Calculated density, volume per atom and maximum atomic spin moment for crystals that contain cobalt

The table below covers 10 crystals that contain cobalt. Its columns give the density, volume per atom and maximum atomic spin moment. None of these values was measured. They come from r2SCAN calculations in the unnamed code.

| crystal | structure | density (g/cm³) | volume per atom (Å³) | max. spin moment of an atom (μB) |
|---|---|---|---|---|
| Co2B | antifluorite | 7.631 | 9.33 | 1.13 |
| Fe2Co3Ni2Pt | Pmmm | 10.739 | 11.62 | 3.09 |
| VAlCo2 | Heusler | 6.950 | 11.69 | 1.12 |
| Ga2CoNi | P4/mmm | 9.051 | 11.79 | 0.72 |
| Fe5Co2Ni2Pt | P4mm | 9.853 | 11.96 | 3.20 |
| Co3Rh2Ir | Cm | 12.574 | 12.65 | 2.16 |
| Co6PtRh4Ir | P1 | 12.500 | 12.76 | 2.19 |
| CoNiCu4Ag2 | Pm | 9.439 | 12.92 | 2.12 |
| CoPt | P4/mmm | 15.793 | 13.35 | 2.20 |
| CoW7 | C2/m | 18.084 | 15.45 | 1.90 |

Compare the volume per atom with the density. On the whole, a larger volume per atom comes with a higher density. The tendency does not always hold. For Ga2CoNi the volume per atom is 11.79 Å³, for Fe2Co3Ni2Pt it is 11.62 Å³. The density of Ga2CoNi is 9.051 g/cm³, which is lower than the 10.739 g/cm³ of Fe2Co3Ni2Pt.

Compare CoNiCu4Ag2 with Co3Rh2Ir as well. For CoNiCu4Ag2, the volume per atom is larger: 12.92 Å³ against 12.65 Å³. The density of CoNiCu4Ag2 is lower all the same, with 9.439 g/cm³ against 12.574 g/cm³. The density of a crystal follows from two numbers, the mean atomic mass and the volume per atom. Take their ratio, using u and Å³, and multiply by 1.6605. The result is in g/cm³. CoW7 has the largest volume per atom in the table, at 15.45 Å³. Co2B has the smallest volume per atom, at 9.33 Å³.